Crystals of space group R-3m: volume per atom and density

This log entry collects the volume per atom and density of 10 crystals of space group R-3m, calculated at the PBEsol level in the unnamed plane-wave code. The mean atomic mass follows from the formula alone and is not an output of the runs.

| crystal | mean atomic mass (u) | volume per atom (Å³) | density (g/cm³) |
|---|---|---|---|
| Na2Cl | 27.1 | 28.7 | 1.6 |
| KBr | 59.5 | 33.1 | 3.0 |
| Al2As | 43.0 | 19.1 | 3.7 |
| Ti | 47.9 | 16.6 | 4.8 |
| ZrS | 61.6 | 17.2 | 5.9 |
| RhAgO2 | 60.7 | 12.5 | 8.1 |
| Mo | 96.0 | 15.6 | 10.2 |
| Tl | 204.4 | 28.5 | 11.9 |
| Hf3N2 | 112.7 | 13.7 | 13.7 |
| NiAu | 127.8 | 13.9 | 15.2 |

Of all entries, KBr comes out with the largest volume per atom (33.1 Å³) and RhAgO2 with the smallest volume per atom (12.5 Å³). Set side by side, density and volume per atom mostly run against each other, a higher density going with a smaller volume per atom. An exception is Tl against Ti. Its density is higher (11.9 g/cm³ against 4.8 g/cm³), yet its volume per atom is larger (28.5 Å³ against 16.6 Å³). Although Tl has more volume per atom than Ti, it is the denser of the two. Its mean atomic mass of 204.4 u against 47.9 u for Ti accounts for this, since density is that mass divided by the volume per atom.